Calculated values: mean nearest-neighbour distance, surface energy and minimum direct gap of films that contain arsenic

For 18 films that contain arsenic, the table gives the mean nearest-neighbour distance, surface energy and minimum direct gap as calculated with LDA in VASP.

| crystal | crystal structure | film | mean nearest-neighbour distance (Å) | surface energy (J/m²) | minimum direct gap (eV) |
|---|---|---|---|---|---|
| B3SbAsP(11-20) | P3m1 | 6.8 Å | 1.997 | 1.5 | 0.44 |
| GaInAsN(11-20) | P3m1 | 7.1 Å | 2.134 | 0.0 | 0.57 |
| Ga3As2N(11-20) | P3m1 | 5.6 Å | 2.159 | 0.6 | 0.68 |
| Al5AsP4(11-20) | R3m | 3.9 Å | 2.294 | 0.9 | 2.19 |
| Al3GaAsP3(11-20) | R3m | 3.9 Å | 2.294 | 0.8 | 2.12 |
| AlGa4As3P2(11-20) | R3m | 3.9 Å | 2.327 | 0.7 | 1.83 |
| Al2AsP(11-20) | P3m1 | 9.8 Å | 2.353 | 0.9 | 1.73 |
| Al2Ga2InAs5(010) | Imm2 | 4.0 Å | 2.402 | 0.7 | 1.37 |
| Ga3SbAsP(100) | Imm2 | 8.1 Å | 2.406 | 0.7 | 0.59 |
| GaAl3As4(010) | Cm | 6.0 Å | 2.418 | 0.8 | 0.91 |
| AlAs(110) | zinc blende | 10.1 Å | 2.428 | 0.9 | 1.24 |
| AlIn2As2P(010) | Cm | 8.2 Å | 2.431 | 0.8 | 1.31 |
| Al2InAs3(100) | I-4m2 | 8.2 Å | 2.459 | 0.8 | 1.37 |
| CeRhAs(010) | Pnma | 6.5 Å | 2.477 | 1.5 | 0.16 |
| Ga2InSbAs2(11-20) | P3m1 | 8.4 Å | 2.484 | 0.6 | 0.89 |
| Al3Sb2As(010) | Imm2 | 12.7 Å | 2.516 | 0.7 | 0.98 |
| CdHgAsI(11-20) | R3m | 4.4 Å | 2.588 | 0.2 | 2.43 |
| InAs(110) | zinc blende | 6.4 Å | 2.608 | 0.7 | 0.80 |

Across the table, the minimum direct gap gives no clear indication of the mean nearest-neighbour distance. In the table, the largest minimum direct gap belongs to CdHgAsI(11-20) (2.43 eV) and the smallest minimum direct gap to CeRhAs(010) (0.16 eV).